### Calculated electron affinity and ionisation energy of films with (100) faces

The table lists the electron affinity and ionisation energy of 9 films with (100) faces, calculated with r2SCAN in the unnamed plane-wave code. All structures had been relaxed with PBE prior to these calculations.

```
crystal          crystal structure    film  electron affinity (eV)  ionisation energy (eV)
TiWO5(100)                  Pmn2_1   5.7 Å                   5.222                    7.42
ZnSnN2(100)                 Pca2_1   8.9 Å                   4.918                    5.17
TiVO4(100)                  Pmn2_1   7.3 Å                   4.341                    4.46
CuAsS(100)                    Pnma  22.9 Å                   4.307                    4.44
GaIn4Bi5(100)                I-4m2   7.2 Å                   4.170                    4.29
AlIn2As2N(100)                Imm2   3.8 Å                   4.135                    5.12
Sc2GeTe3Se(100)               Imm2   5.8 Å                   4.017                    5.03
HfWO4(100)                  Pmn2_1   9.1 Å                   2.744                    2.78
Sr4As2O(100)                I4/mmm  12.2 Å                   2.651                    2.67
```

The highest ionisation energy is found for TiWO5(100), the lowest ionisation energy for Sr4As2O(100). Crystals with a larger electron affinity tend to have a higher ionisation energy. Compared with AlIn2As2N(100), TiVO4(100) has a larger electron affinity (4.341 eV against 4.135 eV), while its ionisation energy is lower (4.46 eV against 5.12 eV).